## Results for crystals of three elements: mean nearest-neighbour distance, density and formation energy

The following table covers 11 crystals of three elements. It shows their calculated mean nearest-neighbour distance, density and formation energy, obtained with PBEsol in the unnamed plane-wave code. Keep in mind that the mean atomic mass is fixed by the formula. It is not an outcome of the calculations.

```
crystal            mean nearest-neighbour distance (Å)  density (g/cm³)  formation energy (eV/atom)  mean atomic mass (u)
ZrHfSe4 (R-3m)                                    2.66            7.690                       -1.06                 97.60
CsCd4P3 (R-3m)                                    2.71            5.546                       -0.19                 84.43
BaTaS3 (P6_3/mmc)                                 2.65            6.133                       -1.58                 82.89
HfSi2Ge3 (I-4m2)                                  2.44            5.353                        0.29                 75.42
NaGa8Pd (C2/m)                                    2.59            6.042                       -0.15                 68.72
ZrHfS4 (P2_1/m)                                   2.54            5.654                       -1.59                 66.33
CaSn3S4 (Pm-3m)                                   2.86            4.648                       -0.91                 65.56
TiCo4Mo (F-43m)                                   2.44            9.017                       -0.15                 63.26
MgCd4O5 (Cm)                                      2.10            6.070                       -1.32                 55.39
Cu2PS4 (I-42m)                                    2.12            3.654                       -0.29                 40.90
ZrSi7C8 (P3m1)                                    1.91            3.630                       -0.17                 23.99
```

The largest mean nearest-neighbour distance in this set belongs to CaSn3S4, and the smallest mean nearest-neighbour distance belongs to ZrSi7C8. Their values are 2.86 Å and 1.91 Å. Most crystals with a larger mean nearest-neighbour distance also have a higher mean atomic mass. This is a tendency, not a strict rule. Not every pair fits. Compare CaSn3S4 (mean nearest-neighbour distance 2.86 Å, mean atomic mass 65.56 u) with BaTaS3 (mean nearest-neighbour distance 2.65 Å, mean atomic mass 82.89 u). The mean nearest-neighbour distance is larger for CaSn3S4, and yet the mean atomic mass is lower.